Calculations with MACE-MPA-0 in MACE 0.3.16 supplied the density, maximum zone-centre phonon frequency without LO shift and volume per atom shown for the 7 crystals that contain cadmium in this table.

| crystal | structure | density (g/cm³) | max. phonon at Γ, no LO shift (cm⁻¹) | volume per atom (Å³) |
|---|---|---|---|---|
| CdCoB2 | Amm2 | 7.1 | 1091.80 | 11.302 |
| Cd4SiGeO8 | P2/m | 6.9 | 682.28 | 11.670 |
| CdCoPt2O4 | P2/m | 10.4 | 542.42 | 12.435 |
| MgCdSn2O4 | Imm2 | 5.1 | 508.86 | 17.777 |
| MgCd2O3 | P-3m1 | 6.7 | 490.58 | 12.261 |
| CdO | wurtzite | 6.3 | 422.27 | 17.035 |
| TbCdAs | P-6m2 | 8.3 | 190.45 | 23.218 |

No crystal here exceeds CdCoB2 in maximum zone-centre phonon frequency without LO shift, and none falls below TbCdAs, whose value of 190.45 cm⁻¹ compares with 1091.80 cm⁻¹ for CdCoB2. The maximum zone-centre phonon frequency without LO shift and the volume per atom largely move against each other, and a smaller volume per atom is found mostly among the crystals whose maximum zone-centre phonon frequency without LO shift is higher. Not every pair follows it, however. For CdCoPt2O4 the maximum zone-centre phonon frequency without LO shift is 542.42 cm⁻¹ and for MgCd2O3 it is 490.58 cm⁻¹, so CdCoPt2O4 has the higher maximum zone-centre phonon frequency without LO shift, but its volume per atom of 12.435 Å³ is larger than the 12.261 Å³ found for MgCd2O3. Whether every one of these crystals can be synthesised is not something these calculations reveal, and some are known only as hypothetical structures.